### Effective electron mass, mean nearest-neighbour distance and density of crystals of space group P3m1

Below you'll find the effective electron mass, mean nearest-neighbour distance and density of 11 crystals of space group P3m1. Everything was calculated in SIESTA 5.4.2 at the LDA level. Just to be clear, the mean atomic mass comes from the formula, not from the calculations.

```
crystal	electron mass (mₑ)	mean nearest-neighbour distance (Å)	density (g/cm³)	mean atomic mass (u)
Ga4TeSe2S	0.10	2.4432	5.2	75
Zn3TeS2	0.12	2.3349	5.1	65
MgZnHgS3	0.14	2.3949	4.9	64
AlGaSbP	0.19	2.4317	4.3	62
Ag2ICl	0.21	2.5823	5.6	95
CdPbSeS	0.36	2.6125	5.8	108
AlSiPS	0.45	2.2871	2.4	30
WMoSe2S2	0.50	2.4404	7.6	84
ScGaSb2	0.55	2.6846	4.8	90
Ga3InS4	0.55	2.3766	4.3	57
Cd4Pb2SeS5	0.79	2.5853	5.6	92
```

In most cases, a crystal with a higher density also has a higher mean atomic mass. WMoSe2S2 and Ag2ICl don't follow the trend. The density of WMoSe2S2 is 7.6 g/cm³, that of Ag2ICl 5.6 g/cm³, yet WMoSe2S2 has the lower mean atomic mass: 84 u against 95 u. Compare the volumes per atom: 28.264 Å³ for Ag2ICl and 18.227 Å³ for WMoSe2S2. That difference is the whole reason Ag2ICl comes out less dense, even though its atoms weigh more. Averaged over the 4 crystals that contain selenium, density comes to 6.0 g/cm³. For all the others it's 4.5 g/cm³.